### Distance to the site's neighbours, change in volume per atom and gap between filled and empty levels for point defects in crystals that contain oxygen

The following 6 point defects in crystals that contain oxygen are listed with their distance to the site's neighbours, change in volume per atom and gap between filled and empty levels, as calculated in VASP with PBEsol.

| crystal | crystal structure | defect | mean distance to neighbours (Å) | change in volume (%) | gap between filled and empty levels (eV) |
|---|---|---|---|---|---|
| La2SO2 | P-3m1 | Y-doped, cell of 30 atoms | 2.28 | -1.36 | 2.95 |
| AlFeBi2O6 | R3 | Sc-doped, cell of 40 atoms | 2.09 | 1.21 | 0.82 |
| LuScTa2O8 | P2 | Mo-doped, cell of 24 atoms | 1.98 | -0.56 | 0.27 |
| Sr2In2O5 | Ima2 | P-doped, cell of 36 atoms | 2.48 | 2.66 | 0.00 |
| MgZnSi2O6 | R3 | Ga-doped, cell of 40 atoms | 1.99 | 1.69 | 0.00 |
| YAgO2 | P6_3/mmc | N-doped, cell of 32 atoms | 2.22 | 0.29 | 0.00 |

Change in volume per atom and gap between filled and empty levels tend to move in opposite directions: where change in volume per atom is larger, gap between filled and empty levels is mostly smaller. The tendency does not hold for Sc-doped AlFeBi2O6 and Mo-doped LuScTa2O8. Although the change in volume per atom of Sc-doped AlFeBi2O6 (1.21 %) is larger than that of Mo-doped LuScTa2O8 (-0.56 %), its gap between filled and empty levels (0.82 eV) is larger than that of Mo-doped LuScTa2O8 (0.27 eV).